The minimum optical phonon frequency, bulk modulus and elastic constant C11 given below were computed for 13 crystals that contain tantalum at the MACE-MPA-0 level, with MACE used for all runs.

| crystal | structure | min. optical phonon at Γ (cm⁻¹) | bulk modulus (GPa) | C11 (GPa) |
|---|---|---|---|---|
| Ta4BrN | P4mm | 32 | 81.34 | 153 |
| TaVO4 | P-42_1m | 120 | 198.56 | 257 |
| Ta5SiC6 | P31m | 74 | 212.98 | 273 |
| Ba2LuTaO6 | P4/mmm | -189 | 138.29 | 283 |
| TaCo3Ru3W | P4mm | 107 | 272.83 | 384 |
| TaNbN | P3m1 | 112 | 268.41 | 402 |
| TaCo6W | P-6m2 | 94 | 244.33 | 407 |
| TiTa3Nb4C4 | P3m1 | 37 | 241.01 | 424 |
| TaNbMo2 | Heusler | 175 | 262.74 | 469 |
| TaIr2Mo | P4/mmm | 67 | 307.23 | 531 |
| CaTaB4C4 | P4/m | 35 | 206.24 | 585 |
| Ta5Nb3C8 | R-3m | 61 | 364.89 | 623 |
| TaIr3 | Cu3Au type | 121 | 392.08 | 637 |

Where a crystal has a higher elastic constant C11 than another, its bulk modulus is in most cases higher as well. A counterexample is given by CaTaB4C4 and TaCo3Ru3W. Although CaTaB4C4 has the higher elastic constant C11 (585 GPa against 384 GPa), a lower bulk modulus is obtained for it (206.24 GPa against 272.83 GPa). In terms of elastic constant C11, TaIr3 comes out on top with 637 GPa, and Ta4BrN at the bottom with 153 GPa. A negative entry among the phonon frequencies should be read as an imaginary frequency, which means that the structure is unstable in this form.